Crystals of two elements compared by densities of states near the Fermi level

Using the unnamed code with r2SCAN+rVV10, we computed the densities of states near the Fermi level of 12 crystals of two elements. The table summarizes the results. Before these calculations, the crystal structures were relaxed with PBEsol. The mean atomic mass column is taken from the formulas rather than computed.

| crystal | DOS within 0.2 eV of the Fermi level (states/eV per atom) | mean atomic mass (u) |
|---|---|---|
| HfNb2 (P-3m1) | 1.425 | 121.43 |
| GdCo5 (P6/mmm) | 1.189 | 75.32 |
| RhRu (P3m1) | 1.033 | 101.99 |
| CuRu (P3m1) | 1.023 | 82.31 |
| La2Co3 (Cmce) | 0.880 | 90.92 |
| IrRu (P3m1) | 0.831 | 146.64 |
| IrMo (R-3m) | 0.739 | 144.09 |
| Co2Cu (P2/m) | 0.659 | 60.47 |
| In3Au2 (C2/m) | 0.376 | 147.68 |
| In3Au (Immm) | 0.370 | 135.36 |
| GaFe3 (Cu3Au type) | 0.348 | 59.31 |
| Si5Sn3 (Cm) | 0.115 | 62.07 |

The highest density of states near the Fermi level in the table belongs to HfNb2 (1.425 states/eV per atom), the lowest to Si5Sn3 (0.115 states/eV per atom). Comparing mean atomic mass with density of states near the Fermi level across the table reveals no clear pattern.